### Computed mean nearest-neighbour distance and effective electron mass for single layers that contain sulfur

The mean nearest-neighbour distance and effective electron mass reported here for 10 single layers that contain sulfur are calculated values. I obtained them with r2SCAN, as implemented in VASP, and list them in the table.

| crystal | mean nearest-neighbour distance (Å) | electron mass (mₑ) |
|---|---|---|
| PtSnSe2S2 | 2.475 | 0.5 |
| In4Se3S | 2.606 | 0.2 |
| Ga8Te3SeS4 | 2.450 | 0.2 |
| Sb2Te2S | 2.686 | 0.2 |
| Pb8TeSe3S4 | 2.748 | 0.2 |
| Al2In2SeS3 | 2.357 | 0.8 |
| Pb2TeS | 2.800 | 0.2 |
| PdPtTeSe2S | 2.377 | 1.0 |
| ZrTiS6 | 2.289 | 0.7 |
| Pb4TeSeS2 | 2.766 | 0.2 |

I observe a general tendency for the effective electron mass to be smaller in crystals whose mean nearest-neighbour distance is larger, with some exceptions. An exception is PdPtTeSe2S: its mean nearest-neighbour distance of 2.377 Å is larger than that of ZrTiS6 (2.289 Å), but its effective electron mass is larger, 1.0 mₑ compared with 0.7 mₑ. At 2.800 Å, the mean nearest-neighbour distance of Pb2TeS is the largest in the table. The smallest mean nearest-neighbour distance, 2.289 Å, belongs to ZrTiS6.